We calculated the volume per atom, formation energy and minimum direct gap of 9 crystals of space group Cm. The method was PBE. The calculations ran in SIESTA 5.4.2. The mean atomic mass comes from the formula alone. No calculation was needed for it.

```
crystal     mean atomic mass (u)  volume per atom (Å³)  formation energy (eV/atom)  minimum direct gap (eV)
InB2PN2                     32.6                 15.76                      −0.226                     0.91
InB2AsN2                    39.9                 16.93                      −0.117                     0.51
CsLiMoO4                    42.8                 23.35                      −2.131                     3.73
AlGa2In3N6                  49.6                 13.81                      −0.453                     0.62
SiGe                        50.4                 22.39                       0.023                     0.69
Zr4Se3S5                    63.5                 24.74                      −1.616                     0.17
Zn4Se3S                     66.3                 23.23                      −0.686                     1.41
Al3GaSb3P                   68.4                 27.92                      −0.237                     0.34
AlGa4InAs6                  72.5                 24.98                      −0.346                     0.17
```

The volume per atom ranges from 13.81 Å³ for AlGa2In3N6 to 27.92 Å³ for Al3GaSb3P. Crystals with a larger volume per atom mostly have a higher mean atomic mass as well. An exception is InB2AsN2. Its volume per atom of 16.93 Å³ is larger than the 13.81 Å³ of AlGa2In3N6. Its mean atomic mass of 39.9 u is lower than the 49.6 u of AlGa2In3N6. CsLiMoO4 and SiGe also depart from the tendency: CsLiMoO4 has the larger volume per atom (23.35 Å³ against 22.39 Å³), yet its mean atomic mass is lower (42.8 u against 50.4 u). 3 crystals in the table contain nitrogen. Their mean volume per atom is 15.50 Å³. The mean for the others is 24.44 Å³.